Below are the maximum gap near the Fermi level, change in volume per atom and substitution energy of 7 point defects in crystals that contain oxygen. All values were calculated with PBEsol using the unnamed code.

| crystal | crystal structure | defect | max. gap near the Fermi level (eV) | change in volume (%) | substitution energy (eV) |
|---|---|---|---|---|---|
| Pt2Bi2O7 | Fd-3m | As-doped, cell of 44 atoms | 0.620 | −0.84 | 0.7 |
| AlGa2InO6 | R3 | Cd-doped, cell of 40 atoms | 2.036 | 2.61 | 7.1 |
| ZrO2 | P4_2/nmc | Sn-doped, cell of 48 atoms | 4.035 | 0.30 | 5.7 |
| Ca3SiO | Imma | S-doped, cell of 30 atoms | 0.226 | 5.69 | 3.4 |
| V2O5 | Pmmn | Se-doped, cell of 28 atoms | 0.889 | 16.04 | 3.1 |
| ZnNi3O4 | R-3m | Li-doped, cell of 32 atoms | 0.290 | −0.59 | −2.7 |
| NbAlO4 | Pbcn | Cl-doped, cell of 48 atoms | 2.741 | 2.08 | 4.1 |

Cd-doped AlGa2InO6 comes out on top for substitution energy with 7.1 eV, while Li-doped ZnNi3O4 sits at the bottom with −2.7 eV. Where the substitution energy is higher, the maximum gap near the Fermi level is usually larger too. A case that breaks the pattern is S-doped Ca3SiO next to As-doped Pt2Bi2O7. Its substitution energy is higher, 3.4 eV compared with 0.7 eV, and still its maximum gap near the Fermi level is smaller, 0.226 eV compared with 0.620 eV.

The defect energies are for neutral defects, with atoms exchanged with the pure elements.